For 8 crystals of space group I-4m2, the density and mean nearest-neighbour distance given below were calculated at the MACE-MPA-0 level using MACE 0.3.16.

| crystal | density (g/cm³) | mean nearest-neighbour distance (Å) |
|---|---|---|
| Cu3Pd3Sb2 | 9.978 | 2.7205 |
| AlB2N3 | 3.404 | 1.6552 |
| MgCoPCl | 3.324 | 2.4758 |
| ZrSi2SnO8 | 4.872 | 1.7279 |
| MgZn4O5 | 4.907 | 2.0002 |
| ZrHfSi2O8 | 5.620 | 1.7254 |
| Si3Ge5Pb2 | 5.668 | 2.4931 |
| LaMnFeGe2 | 7.224 | 2.5853 |

The table shows a tendency for mean nearest-neighbour distance and density to increase together: where the mean nearest-neighbour distance is larger, the density is mostly higher. The tendency does not hold for MgCoPCl and ZrHfSi2O8. Although MgCoPCl has a larger mean nearest-neighbour distance (2.4758 Å, against 1.7254 Å for ZrHfSi2O8), its density of 3.324 g/cm³ is lower than the 5.620 g/cm³ of ZrHfSi2O8.